We calculated the electron affinity, ionisation energy and minimum direct gap of 6 films with (100) faces that contain tin with LDA, using VASP. The results are given in the table. Structural relaxation had been done with r2SCAN before these calculations.

```
crystal	crystal structure	film	electron affinity (eV)	ionisation energy (eV)	minimum direct gap (eV)
Sr2TiSnO6(100)	I4/m	11.2 Å	3.92	6.6	2.7
ZnSn2O3(100)	C2/m	4.4 Å	4.09	4.9	0.9
Sn3TeSe2(100)	Immm	8.7 Å	4.21	4.6	0.4
GeSn(100)	Pmna	4.3 Å, H-capped	3.65	5.0	1.7
Si3Sn(100)	P2/m	17.1 Å, H-capped	4.19	4.5	0.4
HfSnO4(100)	Cmmm	6.8 Å	6.25	8.0	1.8
```

For the 3 crystals that contain oxygen, the mean minimum direct gap is 1.8 eV, against 0.8 eV for the rest. Crystals with a larger minimum direct gap mostly have a higher ionisation energy as well. Sr2TiSnO6(100) and HfSnO4(100) go against this tendency. The minimum direct gap of Sr2TiSnO6(100) is larger (2.7 eV against 1.8 eV), yet its ionisation energy is lower (6.6 eV against 8.0 eV).